Mean nearest-neighbour distance, Fermi velocity and density across crystals that contain phosphorus

Using VASP and PBEsol, the mean nearest-neighbour distance, Fermi velocity and density were calculated for 6 crystals that contain phosphorus, as listed in the table below. The mean atomic mass needs no calculation, since the formula alone fixes it.

| crystal | mean atomic mass (u) | mean nearest-neighbour distance (Å) | mean Fermi velocity (×10⁵ m/s) | density (g/cm³) |
|---|---|---|---|---|
| Ce2AsP (R-3m) | 96.53 | 2.8800 | 1.1 | 6.600 |
| InFePN (Pmm2) | 53.91 | 2.0063 | 3.8 | 5.920 |
| ZnPbSbP (Pmm2) | 106.33 | 2.5173 | 4.6 | 6.359 |
| InAgPI (R3m) | 95.14 | 2.7495 | 5.2 | 6.637 |
| Cu2PF (R-3m) | 44.27 | 2.3218 | 5.9 | 6.038 |
| CdGeBiP (R3m) | 106.25 | 2.5556 | 8.8 | 7.137 |

The mean nearest-neighbour distance ranges from 2.0063 Å for InFePN up to 2.8800 Å for Ce2AsP. In general, where the density is higher, the mean nearest-neighbour distance is larger too, with some exceptions. CdGeBiP does not fit this tendency. Its density is higher than that of Ce2AsP (7.137 g/cm³ against 6.600 g/cm³), yet its mean nearest-neighbour distance is smaller (2.5556 Å against 2.8800 Å).

Calculations of this kind do not show whether all of these crystals can actually be made, and some of them exist only on paper.